Table of Young's modulus and lattice parameter a for crystals of the CsCl type

For 9 crystals of the CsCl type, the table gives the Young's modulus and lattice parameter a as calculated with WC in SIESTA.

```
crystal  Young's modulus (GPa)   a (Å)
HfRu                     272.6  3.2136
AuPd                     116.8  3.1704
MnAu                     108.0  3.1769
WMo                      374.9  3.1517
YAg                       86.1  3.5732
NbW                      233.5  3.2166
CaTl                      48.5  3.8447
TiAg                      94.2  3.2383
MgZr                      83.7  3.4913
```

For Young's modulus, the values run between 48.5 GPa for CaTl and 374.9 GPa for WMo. As a rule, where the lattice parameter a is larger, the Young's modulus is lower. Compare HfRu with AuPd: HfRu has the larger lattice parameter a, 3.2136 Å against 3.1704 Å, while its Young's modulus of 272.6 GPa is higher than the 116.8 GPa of AuPd. We see the same break for NbW compared with MnAu. The lattice parameter a of NbW is larger, at 3.2166 Å against 3.1769 Å for MnAu, while its Young's modulus is higher, at 233.5 GPa against 108.0 GPa.